**A table of point defects in crystals that contain germanium with their maximum gap near the Fermi level and maximum atomic spin moment**

We start from a table of 7 point defects in crystals that contain germanium. The columns give the maximum gap near the Fermi level and maximum atomic spin moment, which were obtained from PBE0@PBE calculations run in GPAW. The atomic positions and cell shapes were taken from a relaxation with r2SCAN.

```
crystal,crystal structure,defect,max. gap near the Fermi level (eV),max. spin moment of an atom (μB)
Si2GeO6,C2,25% Ga,5.4,0.14
Hf2SiGeO8,I-4,"Ta-doped, cell of 24 atoms",3.8,0.72
GeO2,P4_12_12,"Ge vacancy, cell of 23 atoms",3.6,0.60
SiGeO4,C222_1,"P-doped, cell of 24 atoms",3.4,0.32
Si5GeN8,Pm,"C-doped, cell of 28 atoms",3.1,0.23
SiGe5N8,I-4,"N interstitial, cell of 29 atoms",2.4,0.17
Si2GeN4,Pm,"Sb-doped, cell of 28 atoms",2.1,0.17
```

The maximum atomic spin moment and the maximum gap near the Fermi level do not seem to follow each other here in any clear way.